**Crystals that contain molybdenum: formation energies**

I calculated the formation energies of 10 crystals that contain molybdenum with PBE+D3(BJ), using GPAW, and put the results in the table below. The mean atomic mass isn't a calculated result. It follows directly from the formula.

| crystal | structure | mean atomic mass (u) | formation energy (eV/atom) |
|---|---|---|---|
| HfMoS4 | P-6m2 | 67 | −1.171 |
| MoTeS | P-3m1 | 85 | −0.589 |
| TaMo3Se2S6 | P3m1 | 68 | −0.965 |
| WMo3Te6Se2 | Pm | 116 | −0.290 |
| TiW2MoS8 | Pmm2 | 64 | −1.027 |
| TaMo3Se4S4 | P3m1 | 76 | −0.868 |
| WMoSn2S8 | Pmm2 | 64 | −0.448 |
| WMoTeS3 | P-6m2 | 84 | −0.755 |
| HfMo3S8 | P-6m2 | 60 | −1.072 |
| ZrWMo2S8 | Pmm2 | 60 | −1.049 |

WMo3Te6Se2 has the highest formation energy in the table at −0.290 eV/atom, and HfMoS4 has the lowest formation energy at −1.171 eV/atom. The formation energy and the mean atomic mass follow each other fairly well: a higher formation energy mostly means a higher mean atomic mass, with some exceptions.

It doesn't hold for every pair. For WMoSn2S8 I get a formation energy of −0.448 eV/atom and a mean atomic mass of 64 u, for TaMo3Se4S4 a formation energy of −0.868 eV/atom and a mean atomic mass of 76 u, so WMoSn2S8 has the higher formation energy but its mean atomic mass is lower. The 3 crystals that contain tellurium have a mean formation energy of −0.545 eV/atom, the others one of −0.943 eV/atom.